Density and mean nearest-neighbour distance of crystals that contain vanadium

The table below lists the density and mean nearest-neighbour distance of 9 crystals that contain vanadium, calculated with PET-OMAD-S in UPET. No calculation was needed for the mean atomic mass, which followed from the formula.

```
crystal   structure  density (g/cm³)  mean atomic mass (u)  mean nearest-neighbour distance (Å)
V2N3          P-3m1             5.80                  28.8                               1.7347
TaVF             Cm            10.36                  83.6                               2.1422
Sc2VN3        P-3m1             5.04                  30.5                               2.1393
NbVRu2N4         Cm             8.59                  50.3                               2.0414
VSi2           Fddd             4.75                  35.7                               2.4570
ZrTaV4        I-4m2             8.65                  79.3                               2.6694
TaV          P4/nmm            12.54                 115.9                               2.6474
VW2Si3           Cm            10.06                  83.8                               2.4724
NbVMo2         P2/m             9.15                  83.9                               2.6692
```

As a rule, where the mean atomic mass was higher, the density was higher too. The trend did not hold for VSi2 compared with V2N3. Although VSi2 had the higher mean atomic mass (35.7 u versus 28.8 u), its density (4.75 g/cm³) was lower than that of V2N3 (5.80 g/cm³).

Volumes per atom were 12.5 Å³ for VSi2 and 8.2 Å³ for V2N3. Because density is mean atomic mass divided by volume per atom, this extra room made VSi2 the less dense crystal despite its heavier atoms. Comparing NbVMo2 with TaVF gave one more exception. For NbVMo2, the mean atomic mass was higher (83.9 u as opposed to 83.6 u), whereas the density was lower (9.15 g/cm³ as opposed to 10.36 g/cm³). NbVMo2 was the less dense of the two even though its atoms were heavier. Each atom took up more room, 15.2 Å³ against 13.4 Å³ for TaVF, and since density is mean atomic mass over volume per atom, this accounted for the difference. TaV came out with the highest density, 12.54 g/cm³. At the other end, VSi2 gave 4.75 g/cm³.